### Band gap on the k-point mesh and net spin moment per atom computed for crystals that contain potassium

The table lists the band gap on the k-point mesh and net spin moment per atom of 17 crystals that contain potassium, calculated with r2SCAN in VASP. Structure relaxation was done separately, with PBE+U, before these runs. Zero stands for any gap under 0.1 eV. Unlike the other columns, the mean atomic mass is fixed by the formula alone.

| crystal | structure | gap on the k-point mesh (eV) | net moment per atom (μB) | mean atomic mass (u) |
|---|---|---|---|---|
| K2Cr2Bi2O7 | C2/m | 0.6 | 0.000 | 54.78 |
| KHf2FeF11 | Cm | 1.3 | 0.267 | 44.06 |
| Rb2KFeF5 | P4/mbm | 2.2 | 0.445 | 40.10 |
| Rb2K2Mn2O5 | P2_1/c | 0.1 | 0.727 | 39.91 |
| K2FeSe2O6 | R-3m | 1.0 | 0.000 | 35.27 |
| KMn2As2O8 | R-3 | 0.0 | 0.692 | 32.83 |
| K2Zn2Cr2O7 | Pnn2 | 1.2 | 0.308 | 32.69 |
| K5CoO4 | Pmn2_1 | 0.8 | 0.000 | 31.84 |
| K3Mn2NiO6 | P-1 | 0.9 | 0.583 | 31.82 |
| K3ZnNi2F9 | P6_3/mmc | 3.2 | 0.267 | 31.40 |
| K4FeNi3F12 | Cmmm | 0.0 | 0.095 | 30.81 |
| K4Fe3NiF12 | Im-3m | 0.3 | 0.098 | 30.53 |
| KV2CoO7 | P2/c | 1.5 | 0.000 | 28.36 |
| KCrOF3 | Pbam | 0.8 | 0.000 | 27.35 |
| K2NaCrF6 | Fm-3m | 3.4 | 0.300 | 26.72 |
| K2MgVF7 | Imma | 1.1 | 0.182 | 26.04 |
| KMgCrF6 | Imma | 2.6 | 0.333 | 25.49 |

Knowing the net spin moment per atom of a crystal in this table tells little about its mean atomic mass. The 3 crystals that contain manganese have a mean net spin moment per atom of 0.667 μB, the others a mean of 0.164 μB.